Calculations with PET-OMat-S in UPET give the bulk modulus, elastic constant C11 and mean nearest-neighbour distance of the 14 crystals of space group P3m1 collected in the table.

```
crystal,bulk modulus (GPa),C11 (GPa),mean nearest-neighbour distance (Å)
GaIn2As3,51.5,92.3,2.5875
Si6Ge7Sn2C,67.1,107.2,2.3664
Co7Pd3,179.5,301.3,2.5097
Ag2RhIr,158.3,292.2,2.7201
Sn2PbC3,106.0,223.6,2.2134
NiPtSi,164.9,286.7,2.3492
FePb2TeSe2,47.9,65.0,2.9084
CdZnS2,58.9,88.0,2.4131
ZnCd3SeS3,53.3,78.2,2.5071
TiTa2Co8Mo,198.9,359.2,2.4693
Ga3In3Sb2P4,52.4,88.6,2.5385
AlGa5As2P4,63.0,120.7,2.3771
Mg3Cd4HgSe4S4,48.6,71.3,2.5408
ZnCd2HgS4,54.5,78.8,2.4936
```

No crystal in the table exceeds TiTa2Co8Mo in bulk modulus, which reaches 198.9 GPa there, and none falls below FePb2TeSe2, at 47.9 GPa. By and large, bulk modulus and elastic constant C11 rise together in this table, with a higher bulk modulus usually meaning a higher elastic constant C11. An exception is ZnCd2HgS4: its bulk modulus is higher than that of GaIn2As3 (54.5 GPa against 51.5 GPa), yet its elastic constant C11 is lower (78.8 GPa against 92.3 GPa).